This table gives 9 crystals of three elements and their Young's modulus, Poisson's ratio and effective electron mass. All values come from PBEsol calculations run in the unnamed code.

| crystal | Young's modulus (GPa) | Poisson's ratio | electron mass (mₑ) |
|---|---|---|---|
| YNbO4 (P2_1) | 200.9 | 0.27 | 1.497 |
| ZrGeO4 (Pmn2_1) | 272.5 | 0.29 | 0.392 |
| LiBiO3 (R-3) | 52.4 | 0.36 | 0.356 |
| ScTaO4 (P2_1) | 256.7 | 0.29 | 1.974 |
| Na3CrI6 (P-31c) | 12.7 | 0.35 | 5.291 |
| LiTaSe3 (R3c) | 57.8 | 0.31 | 0.339 |
| ScGaO3 (R32) | 221.1 | 0.32 | 0.441 |
| Bi2SeS2 (Pnma) | 36.9 | 0.34 | 0.304 |
| Mg6Se5S (R3) | 40.7 | 0.36 | 0.197 |

Averaged over the 5 crystals that contain oxygen, the Poisson's ratio is 0.31. Averaged over the others, it is 0.34. The Poisson's ratio and the Young's modulus tend to move in opposite directions. A higher Poisson's ratio usually goes with a lower Young's modulus. LiBiO3 goes against this tendency when set beside Bi2SeS2. Its Poisson's ratio is higher (0.36 against 0.34). Its Young's modulus is higher (52.4 GPa against 36.9 GPa).